# Crystals that contain arsenic: formation energies

The table lists the formation energies of 7 crystals that contain arsenic, calculated with LDA in VASP 6.6.1. The mean atomic mass was not a result of the calculations. It followed directly from the formula.

```
crystal      structure  formation energy (eV/atom)  mean atomic mass (u)
NiAs2             Pnnm                       -0.32                 69.51
Ga2InAs3          Imm2                       -0.27                 79.84
PdGeAs    half-Heusler                       -0.22                 84.66
GaIn7As8            Pm                       -0.21                 92.05
Ga2HgAs2          Cmmm                        0.06                 97.98
Cd3As2           Pn-3m                        0.13                 97.41
Ru6GeAs           R-3m                        0.20                 94.25
```

Crystals with a higher mean atomic mass mostly had a higher formation energy as well. Against this tendency, the formation energy of Ga2HgAs2 (0.06 eV/atom) was lower than that of Ru6GeAs (0.20 eV/atom), even though its mean atomic mass was higher (97.98 u against 94.25 u). At 0.20 eV/atom, Ru6GeAs showed the highest formation energy of the table. NiAs2 showed the lowest formation energy, at -0.32 eV/atom.